Calculated values of band gaps follow for 7 crystals that contain tin. Method: vdW-DF-cx. Program: SIESTA. Structures were not relaxed in these runs. They had been relaxed earlier with r2SCAN+rVV10. Mean atomic mass comes from the chemical formula, not from the calculations.

| crystal | mean atomic mass (u) | band gap (eV) |
|---|---|---|
| GeSnSb2Te5 (R3m) | 119.2 | 0.00 |
| SnPbO2 (Pmma) | 89.5 | 0.32 |
| Ge2Sn2Se3S (Pm) | 81.5 | 0.61 |
| GeSn3O4 (P4mm) | 61.6 | 0.31 |
| ZnSn3O4 (P4mm) | 60.7 | 1.04 |
| MgSn3O4 (P4mm) | 55.6 | 1.06 |
| Si3SnO6 (R-3) | 29.9 | 0.98 |

In most cases, a larger band gap goes with a lower mean atomic mass. SnPbO2 and GeSn3O4 go against this. SnPbO2 has the larger band gap (0.32 eV against 0.31 eV), yet its mean atomic mass is higher: 89.5 u against 61.6 u. Grouped by whether they contain germanium: mean band gap is 0.31 eV for the 3 that do and 0.85 eV for those that do not. The band gap of MgSn3O4 is the largest in the set (1.06 eV). The band gap of GeSnSb2Te5 is the smallest (0.00 eV).